**Computed distance to the site's neighbours, maximum gap near the Fermi level and change in volume per atom in point defects in crystals that contain lead**

We calculated the distance to the site's neighbours, maximum gap near the Fermi level and change in volume per atom of 8 point defects in crystals that contain lead with r2SCAN in VASP 6.6.1 and give the results in the table.

<table>
<tr><th>crystal</th><th>crystal structure</th><th>defect</th><th>mean distance to neighbours (Å)</th><th>max. gap near the Fermi level (eV)</th><th>change in volume (%)</th></tr>
<tr><td>TlPbI3</td><td>Cmcm</td><td>Sb-doped, cell of 30 atoms</td><td>3.152</td><td>1.83</td><td>0.101</td></tr>
<tr><td>CdPb3S4</td><td>Pmmm</td><td>8.33% Sb</td><td>2.847</td><td>0.40</td><td>-0.097</td></tr>
<tr><td>PbTiO3</td><td>P4mm</td><td>16.7% Sc</td><td>2.060</td><td>2.32</td><td>1.525</td></tr>
<tr><td>SnPb4Te5</td><td>R-3m</td><td>In-doped, cell of 30 atoms</td><td>3.208</td><td>0.49</td><td>-0.968</td></tr>
<tr><td>SnPb4S5</td><td>Immm</td><td>12.5% Li</td><td>2.860</td><td>0.36</td><td>-4.230</td></tr>
<tr><td>PbTe</td><td>rock salt</td><td>Ir-doped, cell of 32 atoms</td><td>2.770</td><td>0.44</td><td>-2.333</td></tr>
<tr><td>Pb2SeS</td><td>R-3m</td><td>14.3% P, +1.5% biaxial strain in the (0001) plane</td><td>2.917</td><td>0.47</td><td>-0.282</td></tr>
<tr><td>Pb4SeS3</td><td>Pmmm</td><td>I-doped, cell of 32 atoms</td><td>3.234</td><td>0.55</td><td>1.905</td></tr>
</table>

Knowing the distance to the site's neighbours of a crystal in this set says little about its change in volume per atom.